This page collects calculated degree of spin polarisation near the Fermi level and density of states near the Fermi level for 7 crystals that contain iron. The calculations used PBE+U in GPAW. Before these calculations, all structures had been relaxed with PBE. The column for mean atomic mass comes from the formula alone.

| crystal | degree of spin polarisation (%) | DOS within 0.2 eV of the Fermi level (states/eV per atom) | mean atomic mass (u) |
|---|---|---|---|
| La2MnFeO6 (Fm-3m) | 16.3 | 0.33 | 48.46 |
| Y2MnFeO6 (Fm-3m) | 13.1 | 0.35 | 38.46 |
| Sc2MnFeO6 (Fm-3m) | 40.0 | 0.38 | 29.67 |
| AlFeBi2O6 (P4/mmm) | 46.0 | 0.04 | 59.68 |
| LuFeBiO (P4/nmm) | 29.1 | 0.23 | 113.95 |
| LaFeBiO (P4/nmm) | 32.8 | 0.26 | 104.93 |
| FeO (rock salt) | 97.8 | 0.58 | 35.92 |

Where the mean atomic mass is higher, the density of states near the Fermi level is usually lower. The tendency does not hold for LuFeBiO compared with AlFeBi2O6. LuFeBiO has the higher mean atomic mass, 113.95 u against 59.68 u. Its density of states near the Fermi level of 0.23 states/eV per atom is still higher than the 0.04 states/eV per atom of AlFeBi2O6. Of all entries, FeO has the highest density of states near the Fermi level, 0.58 states/eV per atom. AlFeBi2O6 has the lowest one, 0.04 states/eV per atom.